For 11 point defects in crystals that contain titanium, the table gives the maximum shift of a host atom, defect formation energy, outward shift of the neighbours and density of states near the Fermi level. These values come from calculations with r2SCAN, carried out in the unnamed plane-wave code.

| crystal | crystal structure | defect | max. shift of a host atom (Å) | defect formation energy (eV) | mean outward shift of neighbours (Å) | DOS within 0.4 eV of the Fermi level (states/eV per atom) |
|---|---|---|---|---|---|---|
| TiZn3AgP4 | P-43m | Ti-on-P antisite, cell of 36 atoms | 2.16 | -2.78 | 0.392 | 0.154 |
| Hf2Ti3CN4 | R-3m | Ti vacancy (site 2 of 2), cell of 39 atoms | 0.09 | 3.53 | 0.093 | 0.346 |
| Sc3TiN4 | Pm-3m | Sc vacancy, cell of 31 atoms | 0.22 | 6.52 | 0.084 | 0.106 |
| TiNbCN | R3m | Nb vacancy, cell of 27 atoms | 0.14 | 3.19 | 0.048 | 0.274 |
| Ti3MoN2 | Imm2 | Mo-on-Ti antisite (site 3 of 3), −3% biaxial strain in the (001) plane, cell of 30 atoms | 0.13 | 1.85 | 0.046 | 0.633 |
| Ti3VSi4 | Pmmm | Si-on-V antisite, cell of 32 atoms | 0.21 | 1.19 | 0.031 | 0.570 |
| TiMo8 | I4/mmm | Ti-on-Mo antisite (next to 6 Mo and 2 Ti), cell of 27 atoms | 0.03 | -0.35 | 0.021 | 0.582 |
| Ti2TaVSi4 | Pmm2 | Ta vacancy, cell of 31 atoms | 0.38 | 1.63 | -0.010 | 0.539 |
| TiTaAl2 | C2/m | Ti vacancy (next to 8 Al, 2 Ta and 2 Ti), cell of 35 atoms | 0.04 | 2.37 | -0.015 | 0.584 |
| Zr3Ti3SiGe2 | P-62m | Ti vacancy, cell of 26 atoms | 0.16 | 3.19 | -0.016 | 0.778 |
| Ti2VPt | Heusler | Pt vacancy, cell of 31 atoms | 0.19 | 4.03 | -0.195 | 0.714 |

- The density of states near the Fermi level spans from 0.106 states/eV per atom for the Sc vacancy in Sc3TiN4 up to 0.778 states/eV per atom for the Ti vacancy in Zr3Ti3SiGe2.
- There is an inverse tendency here: a larger outward shift of the neighbours usually comes with a lower density of states near the Fermi level.
- The Mo-on-Ti antisite in Ti3MoN2 does not fit this tendency: its outward shift of the neighbours is larger than that of the Ta vacancy in Ti2TaVSi4 (0.046 Å against -0.010 Å), yet its density of states near the Fermi level is higher (0.633 states/eV per atom against 0.539 states/eV per atom).
- If we separate out the 4 crystals that contain nitrogen, their mean density of states near the Fermi level is 0.340 states/eV per atom, against 0.560 states/eV per atom for the rest.

The defects are neutral, and their energies refer to atoms exchanged with the pure elements.